The table below lists the maximum shift of a host atom and defect formation energy of 11 hydrogen interstitials in crystals that contain carbon, all calculated with MACE-MPA-0 in MACE 0.3.16.

<table>
<tr><th>crystal</th><th>crystal structure</th><th>defect</th><th>max. shift of a host atom (Å)</th><th>defect formation energy (eV)</th></tr>
<tr><td>SiC</td><td>wurtzite</td><td>H interstitial, cell of 49 atoms</td><td>0.04</td><td>2.1</td></tr>
<tr><td>TaNbC2</td><td>R-3m</td><td>H interstitial, cell of 29 atoms</td><td>0.12</td><td>1.2</td></tr>
<tr><td>ZrHfCN</td><td>R3m</td><td>H interstitial, cell of 29 atoms</td><td>0.08</td><td>1.0</td></tr>
<tr><td>Si3GeSnC3</td><td>P3m1</td><td>H interstitial, cell of 33 atoms</td><td>0.22</td><td>1.0</td></tr>
<tr><td>GeC7</td><td>P-43m</td><td>H interstitial, cell of 65 atoms</td><td>0.42</td><td>0.9</td></tr>
<tr><td>TiSi4C5</td><td>P3m1</td><td>H interstitial, cell of 41 atoms</td><td>0.21</td><td>0.4</td></tr>
<tr><td>TaSiC2</td><td>P3m1</td><td>H interstitial, cell of 37 atoms</td><td>0.19</td><td>0.4</td></tr>
<tr><td>Si9SnC2</td><td>Cm</td><td>H interstitial, cell of 37 atoms</td><td>0.91</td><td>-0.1</td></tr>
<tr><td>VAlC2</td><td>R3m</td><td>H interstitial, cell of 29 atoms</td><td>0.20</td><td>-0.1</td></tr>
<tr><td>Nb2Cr2CN</td><td>P2_1/m</td><td>H interstitial, cell of 25 atoms</td><td>0.12</td><td>-0.1</td></tr>
<tr><td>Ta2C</td><td>CdI2 type</td><td>H interstitial, cell of 28 atoms</td><td>0.04</td><td>-0.2</td></tr>
</table>

The maximum shift of a host atom does not follow the defect formation energy in any evident way here.